### Calculated mean nearest-neighbour distance, surface energy and minimum direct gap of films that contain zinc

Calculated values of mean nearest-neighbour distance, surface energy and minimum direct gap are given for 9 films that contain zinc. All calculations were carried out in VASP at the PBEsol level.

| crystal | crystal structure | film | mean nearest-neighbour distance (Å) | surface energy (J/m²) | minimum direct gap (eV) |
|---|---|---|---|---|---|
| ZnGeN2(11-20) | P3m1 | 4.8 Å | 1.8322 | 1.40 | 0.6 |
| MgZnO2(010) | Pmc2_1 | 11.2 Å | 1.9315 | 1.32 | 1.7 |
| La2ZnNiO6(11-20) | R-3 | 5.5 Å | 1.9553 | 1.11 | 0.3 |
| ZnP2(001) | P4_12_12 | 13.8 Å | 2.2226 | 0.60 | 1.7 |
| Zn2SO(010) | Cm | 15.6 Å | 2.0353 | 0.52 | 1.7 |
| ZnIn2Se4(101) | I-42m | 10.2 Å | 2.4702 | 0.51 | 1.1 |
| Zn4SeS3(010) | Cm | 5.8 Å | 2.2830 | 0.46 | 2.6 |
| ZnTe(10-10) | wurtzite | 7.4 Å | 2.5623 | 0.29 | 1.8 |
| ZnCl2(110) | I-42d | 5.8 Å | 2.2413 | 0.15 | 4.3 |

In general, the minimum direct gap is smaller where the surface energy is higher. A counterexample is MgZnO2(010), whose surface energy (1.32 J/m²) is higher than that of ZnIn2Se4(101) (0.51 J/m²) but whose minimum direct gap (1.7 eV) is larger than the value for ZnIn2Se4(101) (1.1 eV). The smallest minimum direct gap was calculated for La2ZnNiO6(11-20), 0.3 eV, whereas ZnCl2(110) reaches the largest minimum direct gap in the set, 4.3 eV.